### Table of shear modulus and minimum direct gap for crystals that contain silicon

The table lists the shear modulus and minimum direct gap of 9 crystals that contain silicon, calculated with r2SCAN+rVV10 in VASP.

| crystal | shear modulus (GPa) | minimum direct gap (eV) |
|---|---|---|
| Si3SnO6 (R3) | 31.1 | 2.258 |
| SiGeSn2 (P-4m2) | 39.2 | 0.346 |
| SiGe7 (P-43m) | 57.4 | 0.811 |
| Si7Sn (I-42m) | 60.4 | 0.771 |
| SiGe (zinc blende) | 63.5 | 2.209 |
| Si3Ge (P-4m2) | 66.0 | 0.809 |
| MoSi2 (P6_222) | 166.9 | 0.693 |
| CrSi2 (P6_422) | 178.8 | 0.791 |
| SiC (zinc blende) | 204.2 | 5.036 |

No clear trend connects shear modulus with minimum direct gap in this set. For the 3 crystals that contain tin, the mean shear modulus comes to 43.6 GPa. The other crystals average 122.8 GPa. Si3SnO6 sits at the bottom of the shear modulus range with 31.1 GPa, and SiC at the top with 204.2 GPa.